### Point defects in crystals that contain selenium and their defect formation energy, gap between filled and empty levels and maximum shift of a host atom

For each of 8 point defects in crystals that contain selenium, the defect formation energy, gap between filled and empty levels and maximum shift of a host atom were calculated using PBEsol as implemented in GPAW, and the results are collected in the following table.

| crystal | crystal structure | defect | defect formation energy (eV) | gap between filled and empty levels (eV) | max. shift of a host atom (Å) |
|---|---|---|---|---|---|
| In2SeS | – | S-on-Se antisite, sheet, cell of 36 atoms | -0.2 | 1.76 | 0.029 |
| Ge4Te2SeS | Pm | Te-on-Se antisite, −1.5% biaxial strain in the (010) plane, cell of 32 atoms | 0.4 | 0.10 | 0.147 |
| Na2Si2Se5 | Cmcm | H interstitial, cell of 37 atoms | 2.0 | 0.00 | 0.183 |
| GeSe | R3m | Cu interstitial, cell of 33 atoms | 1.4 | 0.00 | 0.275 |
| MnGeP2Se6 | – | Se-on-P antisite, sheet, cell of 30 atoms | 1.3 | 0.00 | 0.423 |
| ZnSe | zinc blende | H interstitial, cell of 33 atoms | 2.2 | 0.00 | 0.592 |
| GeAsSe | – | Ge vacancy (site 1 of 2), sheet, cell of 23 atoms | 2.2 | 0.63 | 0.909 |
| Al2Se3 | Cc | Se vacancy (site 3 of 3), cell of 29 atoms | 2.3 | 1.89 | 1.187 |

A mean gap between filled and empty levels of 0.18 eV is found for the 4 crystals that contain germanium, and a mean of 0.91 eV for all others. No clear relation between the gap between filled and empty levels and the maximum shift of a host atom is apparent in this table. In all cases the defects carry no charge, and the energies assume that atoms are exchanged with the pure elements.